Computed change in volume per atom, distance to the site's neighbours and gap between filled and empty levels for a set of point defects in crystals that contain lithium

The table below lists the change in volume per atom, distance to the site's neighbours and gap between filled and empty levels of 6 point defects in crystals that contain lithium, all calculated with r2SCAN+D4 in the unnamed code.

| crystal | crystal structure | defect | change in volume (%) | mean distance to neighbours (Å) | gap between filled and empty levels (eV) |
|---|---|---|---|---|---|
| LiC2O2 | C2/m | P-doped, cell of 50 atoms | 3.34 | 1.52 | 1.160 |
| LiAlO2 | P4_12_12 | 6.25% Mg | 1.61 | 1.99 | 0.000 |
| Li2O | antifluorite | Cd-doped, cell of 48 atoms | 5.95 | 2.28 | 0.601 |
| Li4HN | I4_1/a | Si-doped, cell of 60 atoms | 5.80 | 2.43 | 0.757 |
| LiO | P6_3/mmc | Mg-doped, cell of 32 atoms | 2.69 | 2.00 | 0.000 |
| LiAuS | Fddd | Zn-doped, cell of 24 atoms | -0.47 | 2.37 | 0.000 |

The gap between filled and empty levels and the change in volume per atom broadly rise together. Where the gap between filled and empty levels is larger, the change in volume per atom is usually larger too. A counterexample is provided by P-doped LiC2O2, whose gap between filled and empty levels of 1.160 eV is larger than the 0.601 eV of Cd-doped Li2O, while its change in volume per atom of 3.34 % is smaller than that of Cd-doped Li2O, which is 5.95 %.